The table lists the volume per atom and formation energy of 9 crystals that contain oxygen, calculated with PBEsol in the unnamed plane-wave code.

```
crystal             volume per atom (Å³)  formation energy (eV/atom)
BaPd4O8 (R-3m)                     15.69                     -0.8087
SnPbSO2 (I4mm)                     16.66                     -0.8934
Ti2SnN2O (I4mm)                    12.68                     -1.3211
GaAsO4 (P3_121)                    13.83                     -1.5313
YInCdO4 (R3m)                      14.98                     -2.0265
ScInO3 (Cm)                        12.50                     -2.5449
Ba2TaAlO6 (P4/mmm)                 12.69                     -3.0688
Y2TaNbO8 (P1)                      11.73                     -3.2237
YScO3 (Pmn2_1)                     11.43                     -3.5074
```

A higher formation energy is, for most entries, accompanied by a larger volume per atom. The trend does not hold for Ti2SnN2O and YInCdO4. Although the formation energy of Ti2SnN2O, -1.3211 eV/atom, is higher than that of YInCdO4, -2.0265 eV/atom, the volume per atom of Ti2SnN2O (12.68 Å³) is smaller than that of YInCdO4 (14.98 Å³). No crystal in the table exceeds the formation energy of BaPd4O8 (-0.8087 eV/atom), and none falls below that of YScO3 (-3.5074 eV/atom). The mean formation energy is -2.9192 eV/atom for the 3 crystals that contain yttrium and -1.6947 eV/atom for all other crystals in the table.